## Calculated density, band gap and electronic permittivity of crystals that contain chlorine

The data set covers 15 crystals that contain chlorine. For each of them the table gives the density, band gap and electronic permittivity, calculated with PBE in Quantum ESPRESSO.

| crystal | density (g/cm³) | band gap (eV) | electronic relative permittivity |
|---|---|---|---|
| Cs2HfCl6 (Fm-3m) | 3.5 | 4.25 | 2.695 |
| Na4BrCl3 (Pm-3m) | 2.4 | 4.70 | 2.566 |
| Cs2GeCl6 (Fm-3m) | 3.1 | 2.17 | 2.741 |
| AlCl3 (P321) | 2.5 | 2.48 | 3.676 |
| Sr2NCl (R-3m) | 4.0 | 1.96 | 4.651 |
| Cs2AgAsCl6 (Fm-3m) | 3.7 | 1.28 | 4.722 |
| CsRbHfCl6 (F-43m) | 3.4 | 4.22 | 2.718 |
| NaCl (CsCl type) | 2.2 | 3.95 | 2.704 |
| CdHSeCl (P6_3mc) | 3.9 | 1.68 | 4.179 |
| PbClF (P6_3/mmc) | 6.6 | 3.53 | 4.536 |
| Cs2TeCl6 (Fm-3m) | 3.2 | 2.75 | 3.037 |
| NaCl (NiAs type) | 2.0 | 4.37 | 2.468 |
| CsRbMg2Cl6 (P-6m2) | 2.7 | 4.98 | 2.598 |
| K4NaCl5 (I4/m) | 1.9 | 4.98 | 2.328 |
| TlCl (rock salt) | 5.8 | 2.55 | 4.085 |

Crystals with a higher density mostly have a higher electronic permittivity as well. Cs2HfCl6 has a higher density than AlCl3 (3.5 g/cm³ against 2.5 g/cm³), yet its electronic permittivity is lower (2.695 against 3.676). Of all the crystals here, PbClF has the highest density (6.6 g/cm³) and K4NaCl5 the lowest density (1.9 g/cm³).